### A comparison of mean nearest-neighbour distance and formation energy across crystals that contain tantalum

The mean nearest-neighbour distance and formation energy shown below were computed for 10 crystals that contain tantalum using LDA in Quantum ESPRESSO. The mean atomic mass listed in the table follows from the formula alone and was not computed.

```
crystal    structure  mean nearest-neighbour distance (Å)  mean atomic mass (u)  formation energy (eV/atom)
TaW2          I4/mmm                               2.7258                182.88                      -0.123
TaSiC2        P6_3mc                               1.9424                 58.26                       0.113
Ta5VC6          C2/m                               2.1605                 85.65                      -0.638
Ta3C2            R3m                               2.1460                113.37                      -0.604
TiTa2CN2        Amm2                               2.0533                 74.97                      -1.163
TaAs          I4_1md                               2.5800                127.94                      -0.607
TaWN            R-3m                               2.1448                126.27                      -0.686
TaVN2          P-6m2                               2.0979                 64.98                      -1.537
NaTaO3         Fd-3m                               2.0907                 50.39                      -2.851
Ta2NbRuO8       Cmm2                               1.9744                 56.99                      -2.726
```

On the whole, the mean nearest-neighbour distance is larger where the mean atomic mass is higher, although the trend is not strict. An example of an exception is provided by TaSiC2 and NaTaO3. The mean atomic mass is higher for TaSiC2 (58.26 u) than for NaTaO3 (50.39 u), but the mean nearest-neighbour distance is smaller for TaSiC2, at 1.9424 Å against 2.0907 Å. Likewise, TaWN has a higher mean atomic mass than Ta5VC6 (126.27 u and 85.65 u, respectively), but the mean nearest-neighbour distance of TaWN is smaller: 2.1448 Å, compared with 2.1605 Å for Ta5VC6. Among these crystals, TaW2 has the largest mean nearest-neighbour distance, at 2.7258 Å, while TaSiC2 has the smallest, at 1.9424 Å.